### Crystals that contain copper and their calculated degree of spin polarisation near the Fermi level and density of states near the Fermi level

For 9 crystals that contain copper we calculated the degree of spin polarisation near the Fermi level and density of states near the Fermi level with r2SCAN, using VASP, and the results are collected in the table below. The crystal structures had been relaxed beforehand with PBE. Unlike the other columns, the mean atomic mass comes straight from the chemical formula and was not calculated.

| crystal | degree of spin polarisation (%) | mean atomic mass (u) | DOS within 0.2 eV of the Fermi level (states/eV per atom) |
|---|---|---|---|
| CoNi2Cu2 (I4/mmm) | 67 | 60.68 | 0.9 |
| InCoCu (P3m1) | 54 | 79.10 | 0.5 |
| FeCu3Sb2 (P4mm) | 30 | 81.67 | 0.4 |
| TiCoCuPt (P4mm) | 4 | 91.36 | 0.3 |
| SmCuBiO4 (I4mm) | 87 | 69.55 | 0.7 |
| Co2Cu4PdPt (P4mm) | 45 | 84.19 | 0.6 |
| CoCuPt2 (P-6m2) | 57 | 128.16 | 0.9 |
| TiCoNiCu (P4mm) | 2 | 57.26 | 0.4 |
| MnAlInCu (P4mm) | 37 | 65.07 | 0.4 |

The degree of spin polarisation near the Fermi level is highest for SmCuBiO4 (87 %) and lowest for TiCoNiCu (2 %). There is a general tendency for the density of states near the Fermi level to be higher where the degree of spin polarisation near the Fermi level is higher. A counterexample is SmCuBiO4, whose degree of spin polarisation near the Fermi level (87 %) is higher than that of CoCuPt2 (57 %) but whose density of states near the Fermi level (0.7 states/eV per atom) is lower than the value for CoCuPt2 (0.9 states/eV per atom).

These calculations do not establish that all the crystals can be made, and some of them exist only on paper.